### Data memo: maximum shift of a host atom and outward shift of the neighbours of silicon vacancies in crystals that contain germanium

This table collects maximum shift of a host atom and outward shift of the neighbours for 7 silicon vacancies in crystals that contain germanium, all obtained from Tersoff calculations in LAMMPS.

```
crystal  crystal structure                                                                                          defect  max. shift of a host atom (Å)  mean outward shift of neighbours (Å)
Si9Ge                  R3m                                                      Si vacancy (site 1 of 9), cell of 29 atoms                           2.51                                  -0.6
Si2Ge                 C2/m                                                      Si vacancy (site 3 of 4), cell of 71 atoms                           2.47                                  -0.6
SiGe2                 C2/m                                            Si vacancy (next to 2 Ge and 2 Si), cell of 35 atoms                           2.43                                  -0.6
SiGe                    Cm                                                      Si vacancy (site 4 of 6), cell of 23 atoms                           0.26                                   0.1
Si3Ge                 P3m1  Si vacancy (next to 1 Ge and 3 Si), −1.5% biaxial strain in the (0001) plane, cell of 35 atoms                           0.21                                   0.2
Si5Ge3                 R3m                                                      Si vacancy (site 5 of 5), cell of 31 atoms                           0.20                                   0.2
SiGe3                 P3m1                                                                    Si vacancy, cell of 35 atoms                           0.16                                   0.1
```

Most crystals with a larger outward shift of the neighbours show a smaller maximum shift of a host atom. One exception is the Si vacancy in Si3Ge against the Si vacancy in SiGe3: the Si vacancy in Si3Ge has the larger outward shift of the neighbours (0.2 Å against 0.1 Å), yet its maximum shift of a host atom is larger (0.21 Å against 0.16 Å). Of all entries, the Si vacancy in Si9Ge has the largest maximum shift of a host atom (2.51 Å). The smallest belongs to the Si vacancy in SiGe3 (0.16 Å).